**Density and volume per atom in crystals of four elements, computed values**

We ran PET-OMat-S calculations in UPET 0.3.1 for 11 crystals of four elements. The table shows the resulting density and volume per atom. The mean atomic mass does not come from the calculations. You can get it from the formula alone.

| crystal | structure | mean atomic mass (u) | density (g/cm³) | volume per atom (Å³) |
|---|---|---|---|---|
| Hf3GeSnC3 | P3m1 | 95.36 | 8.70 | 18.2 |
| HfW2CN2 | P3m1 | 97.70 | 14.86 | 10.9 |
| NiCuAuSn | F-43m | 109.48 | 11.53 | 15.8 |
| CoNi2PtSi8 | P4mm | 49.67 | 5.95 | 13.9 |
| Ba2LiOsO6 | Fm-3m | 56.78 | 6.84 | 13.8 |
| NbNiSi2Ge2 | C2 | 58.84 | 6.54 | 14.9 |
| Y2Sc3AlN6 | P3m1 | 35.31 | 4.86 | 12.1 |
| Li4AlCu2Ag | R-3m | 36.21 | 4.28 | 14.0 |
| Mn2Cd2Te3Se | P3m1 | 99.56 | 6.47 | 25.5 |
| BaTiCuH6 | F-43m | 28.31 | 3.69 | 12.7 |
| Al2BSbAs2 | P3m1 | 56.06 | 4.15 | 22.4 |

The density spans from 3.69 g/cm³ for BaTiCuH6 to 14.86 g/cm³ for HfW2CN2. Compare the density and mean atomic mass columns. Mostly, where the density is higher, the mean atomic mass is higher too. Compare Hf3GeSnC3 (density 8.70 g/cm³, mean atomic mass 95.36 u) with Mn2Cd2Te3Se (density 6.47 g/cm³, mean atomic mass 99.56 u). Hf3GeSnC3 has the higher density, yet the lower mean atomic mass. The volume per atom is 25.5 Å³ for Mn2Cd2Te3Se and 18.2 Å³ for Hf3GeSnC3. This explains why Mn2Cd2Te3Se is less dense, even with heavier atoms. Density is mass per atom divided by volume per atom. Group the crystals by whether they contain aluminium. The 3 that do have a mean density of 4.43 g/cm³. Those that do not have a mean of 8.07 g/cm³. NbNiSi2Ge2 and Mn2Cd2Te3Se have almost the same density, 6.54 g/cm³ and 6.47 g/cm³. Their mean atomic mass differs clearly: 58.84 u for NbNiSi2Ge2, 99.56 u for Mn2Cd2Te3Se.